### Results for crystals of three elements (net spin moments per atom)

What follows are calculated net spin moments per atom for 12 crystals of three elements. I did the calculations in Quantum ESPRESSO 7.5 at the PBEsol level. The mean atomic mass is not something I calculated. It follows directly from the formula.

```
crystal	structure	net moment per atom (μB)	mean atomic mass (u)
Fe3Ni3Pt2	P4mm	1.398	91.72
Ni6PdPt	Pmm2	0.613	81.71
Fe2CuO4	spinel	0.429	34.18
Cs2MnH6	Fm-3m	0.333	36.31
AlCoCu	Imma	0.314	49.82
Mg2RuO4	Cmce	0.283	30.53
HfVO4	P4/mmm	0.167	48.90
LiCu2F4	spinel	0.143	30.00
LaNi4Cu	P-6m2	0.114	72.87
Co8AsP3	Pm	0.077	53.28
Nb3VO8	C222	0.048	38.14
SrMnO3	I4/mcm	0.000	38.11
```

Of all the crystals here, Fe3Ni3Pt2 has the largest net spin moment per atom, 1.398 μB, and SrMnO3 the smallest net spin moment per atom, 0.000 μB. As far as I can tell, knowing the net spin moment per atom of a crystal in this set tells you little about its mean atomic mass. For the 3 crystals that contain nickel I get a mean net spin moment per atom of 0.708 μB, against 0.199 μB for all the others.